For this comparison I took 16 crystals of four elements and calculated their densities of states near the Fermi level with BLYP, using VASP. Before these calculations, I had relaxed the crystal structures with PBEsol. No calculation lies behind the mean atomic mass. The formula fixes it.

```
crystal             DOS within 0.2 eV of the Fermi level (states/eV per atom)  mean atomic mass (u)
KYCoO3 (Imm2)                                                            0.45                  39.2
ZrHfSiGe (Pmm2)                                                          0.38                  92.6
ZrTi2TaSi4 (Pmmm)                                                        0.57                  60.0
CaFeSO (P6_3mc)                                                          0.69                  36.0
ZnCoPb2S4 (P4/mmm)                                                       0.56                  83.4
Sr2CrGeO6 (P-3m1)                                                        0.47                  39.6
Cu2GeSe2S (Imm2)                                                         0.18                  65.0
MnFeNi5Pt (Pmm2)                                                         0.80                  74.9
ZrMoSiGe (P4/mmm)                                                        0.69                  72.0
MnFeNi5Ir (Pmm2)                                                         1.09                  74.6
LaPt2SiGe (Pmm2)                                                         0.53                 126.0
ZrNbSiGe (Pmmm)                                                          0.50                  71.2
ZrTiSiGe (Pmmm)                                                          0.51                  60.0
W2MoSi4Ge2 (Fmm2)                                                        0.12                  80.1
ZrTaSiGe (Pmm2)                                                          0.42                  93.2
ZrTi2VSi4 (Pmmm)                                                         0.67                  43.8
```

The highest density of states near the Fermi level in the table belongs to MnFeNi5Ir, at 1.09 states/eV per atom, and the lowest to W2MoSi4Ge2, at 0.12 states/eV per atom. Knowing the mean atomic mass of a crystal in this table does not help much in guessing its density of states near the Fermi level.